The table lists the band gap and electronic permittivity of 10 crystals that contain lead. All values were calculated with PBEsol in VASP.

| crystal | structure | band gap (eV) | electronic relative permittivity |
|---|---|---|---|
| Cs2PbO3 | Cmc2_1 | 1.58 | 4.077 |
| MgTi2PbO6 | I4mm | 2.02 | 5.404 |
| SrTi2PbO6 | Pmm2 | 2.05 | 6.707 |
| HfTiPb2O6 | I4/m | 2.12 | 7.437 |
| ZrTiPb2O6 | Pmm2 | 2.26 | 6.537 |
| TiSnPb2O6 | R3m | 2.57 | 6.759 |
| Hf2TiPb3O9 | P3m1 | 2.75 | 6.575 |
| ZrHfTiPb3O9 | P3m1 | 2.75 | 6.605 |
| BaZrHfPbO6 | Pmmm | 3.40 | 5.720 |
| PbF2 | P4_12_12 | 4.10 | 3.443 |

HfTiPb2O6 has the highest electronic permittivity in the table, 7.437. PbF2 has the lowest electronic permittivity, 3.443. The electronic permittivity does not follow the band gap in any clear way in these data. 7 crystals in the table contain titanium. Their mean electronic permittivity is 6.575, against 4.413 for the rest.